Table of mean nearest-neighbour distance and formation energy for crystals that contain carbon

Scope: 14 crystals that contain carbon. Quantities: mean nearest-neighbour distance and formation energy. Method: optB86b-vdW, run in VASP 6.6.1. Unlike the other columns, the mean atomic mass is fixed by the formula alone.

| crystal | structure | mean nearest-neighbour distance (Å) | mean atomic mass (u) | formation energy (eV/atom) |
|---|---|---|---|---|
| VSiC2 | P3m1 | 1.9051 | 25.8 | -0.06 |
| ZrSiC2 | P6_3mc | 1.9790 | 35.8 | -0.02 |
| Zr3C2N | P-3m1 | 2.3125 | 52.0 | -1.37 |
| Zr3C2N | I4/mmm | 2.3204 | 52.0 | -1.36 |
| TaAlCN | P3m1 | 1.9937 | 58.5 | -0.59 |
| Ti3Al2W3C4 | P3m1 | 2.2269 | 66.4 | -0.55 |
| Nb2GaC | R-3m | 2.3431 | 66.9 | -0.53 |
| WMo2C3 | R32 | 2.1952 | 68.6 | -0.23 |
| Hf3Mo3C2N4 | P3m1 | 2.2214 | 75.3 | -0.82 |
| Zr3Al2W3C4 | P3m1 | 2.2922 | 77.3 | -0.48 |
| GeSn2C | P3m1 | 2.4691 | 80.5 | 0.56 |
| TaVC | P3m1 | 2.0926 | 81.3 | -0.54 |
| Ta3CN2 | Amm2 | 2.0969 | 97.1 | -1.03 |
| Hf3Al2W3C4 | P3m1 | 2.2831 | 99.1 | -0.52 |

Of all entries, GeSn2C has the highest formation energy (0.56 eV/atom). The lowest belongs to Zr3C2N (P-3m1) (-1.37 eV/atom). No clear relation between the formation energy and the mean nearest-neighbour distance is apparent in these data. Mean formation energy: -1.03 eV/atom for the 5 crystals that contain nitrogen, -0.26 eV/atom for the rest.